The following table gives the band gap, effective hole mass, formation energy and density of 9 crystals that contain magnesium, as calculated with LAK in VASP 6.6.1.

```json
[
  {"crystal": "MgTi2O5", "structure": "Cmcm", "band gap (eV)": 3.306, "hole mass (mₑ)": 1.08, "formation energy (eV/atom)": -3.349, "density (g/cm³)": 3.6},
  {"crystal": "Sr4MgCdSi4O14", "structure": "P-4", "band gap (eV)": 4.472, "hole mass (mₑ)": 2.90, "formation energy (eV/atom)": -3.146, "density (g/cm³)": 3.9},
  {"crystal": "Mg3CdSeS3", "structure": "Amm2", "band gap (eV)": 2.784, "hole mass (mₑ)": 0.60, "formation energy (eV/atom)": -1.441, "density (g/cm³)": 3.1},
  {"crystal": "MgZnSe2", "structure": "R3m", "band gap (eV)": 2.540, "hole mass (mₑ)": 0.42, "formation energy (eV/atom)": -1.157, "density (g/cm³)": 4.1},
  {"crystal": "MgZnSe2", "structure": "P3m1", "band gap (eV)": 2.543, "hole mass (mₑ)": 0.45, "formation energy (eV/atom)": -1.155, "density (g/cm³)": 4.1},
  {"crystal": "MgZn3Se4", "structure": "Pmm2", "band gap (eV)": 2.437, "hole mass (mₑ)": 0.38, "formation energy (eV/atom)": -1.033, "density (g/cm³)": 4.5},
  {"crystal": "CaMgTe4", "structure": "P2_1/c", "band gap (eV)": 1.891, "hole mass (mₑ)": 0.59, "formation energy (eV/atom)": -0.872, "density (g/cm³)": 4.6},
  {"crystal": "MgZnTe2", "structure": "R3m", "band gap (eV)": 1.937, "hole mass (mₑ)": 0.32, "formation energy (eV/atom)": -0.776, "density (g/cm³)": 4.4},
  {"crystal": "MgZn3Te4", "structure": "Pmm2", "band gap (eV)": 1.987, "hole mass (mₑ)": 0.29, "formation energy (eV/atom)": -0.693, "density (g/cm³)": 4.9}
]
```

On the whole, the effective hole mass decreased as the formation energy increased, so that crystals with a higher formation energy mostly had a smaller effective hole mass. This did not hold for CaMgTe4 and MgZnSe2 (R3m). The formation energy of CaMgTe4, -0.872 eV/atom, exceeded that of MgZnSe2 (R3m), -1.157 eV/atom, but the effective hole mass of CaMgTe4 was larger, at 0.59 mₑ against 0.42 mₑ. Separating the 5 crystals that contain zinc from the others gave a mean effective hole mass of 0.37 mₑ for the former and 1.29 mₑ for the latter. Among these crystals, MgZn3Te4 had the smallest effective hole mass (0.29 mₑ) and Sr4MgCdSi4O14 the largest (2.90 mₑ).